### Tabulated maximum atomic spin moment and formation energy for crystals of space group R3m that contain phosphorus

Calculated values of the maximum atomic spin moment and formation energy are given below for 17 crystals of space group R3m that contain phosphorus. They were obtained with PBE, using VASP 6.6.1.

| crystal | max. spin moment of an atom (μB) | formation energy (eV/atom) |
|---|---|---|
| Fe3PO7 | 4.05 | −1.479 |
| Mn2BiPO6 | 3.82 | −1.472 |
| Mn4SnP10 | 3.25 | 0.016 |
| Fe2PBr | 2.93 | 0.097 |
| Cr3PO7 | 2.88 | −1.918 |
| Cd3Fe2As3P7 | 2.67 | 0.052 |
| Fe4SbP10 | 2.01 | 0.018 |
| Co2PBr | 1.71 | 0.007 |
| CoCu3SnP10 | 0.81 | −0.125 |
| Ni2PBr | 0.40 | −0.051 |
| InCo4P10 | 0.00 | −0.069 |
| Co4SnP10 | 0.00 | −0.094 |
| Ni2Hg3P10 | 0.00 | −0.034 |
| MgNi3CuP10 | 0.00 | −0.128 |
| Ni4PbP10 | 0.00 | −0.136 |
| Ni3CuSnP10 | 0.00 | −0.160 |
| Cd3NiCuP10 | 0.00 | −0.124 |

The mean maximum atomic spin moment is 3.58 μB among the 3 crystals that contain oxygen and 0.98 μB among the remaining ones. For these crystals, knowledge of the formation energy gives no clear indication of the maximum atomic spin moment. Some of these crystals exist only on paper, and calculations of this kind do not show which of them can be made.